### Computed mean nearest-neighbour distance and maximum zone-centre phonon frequency without LO shift of selected crystals of two elements

For 11 crystals of two elements, the mean nearest-neighbour distance and maximum zone-centre phonon frequency without LO shift were calculated with MACE at the MACE-MPA-0 level and are given in the table.

| crystal | structure | mean nearest-neighbour distance (Å) | max. phonon at Γ, no LO shift (cm⁻¹) |
|---|---|---|---|
| Zr6C5 | C2/m | 2.27 | 628.6 |
| PtRh2 | Immm | 2.73 | 173.6 |
| Mg2Bi | antifluorite | 3.09 | 151.6 |
| SiGe5 | P3m1 | 2.44 | 345.8 |
| WN | WC type | 2.17 | 577.9 |
| TiAl3 | Cu3Au type | 2.80 | 326.8 |
| ZnF2 | P4_2/mnm | 2.07 | 474.8 |
| CuS | P6_3mc | 2.27 | 302.0 |
| TaW5 | Cmmm | 2.75 | 199.2 |
| CsBr | rock salt | 3.67 | 72.4 |
| HgTe | P6_422 | 2.90 | 124.0 |

Crystals with a higher maximum zone-centre phonon frequency without LO shift mostly have a smaller mean nearest-neighbour distance. The trend is broken by Zr6C5 and ZnF2. With 628.6 cm⁻¹, Zr6C5 has a higher maximum zone-centre phonon frequency without LO shift than ZnF2 with 474.8 cm⁻¹, but the mean nearest-neighbour distance of Zr6C5 (2.27 Å) is larger than that of ZnF2 (2.07 Å). The maximum zone-centre phonon frequency without LO shift is highest for Zr6C5 (628.6 cm⁻¹) and lowest for CsBr (72.4 cm⁻¹).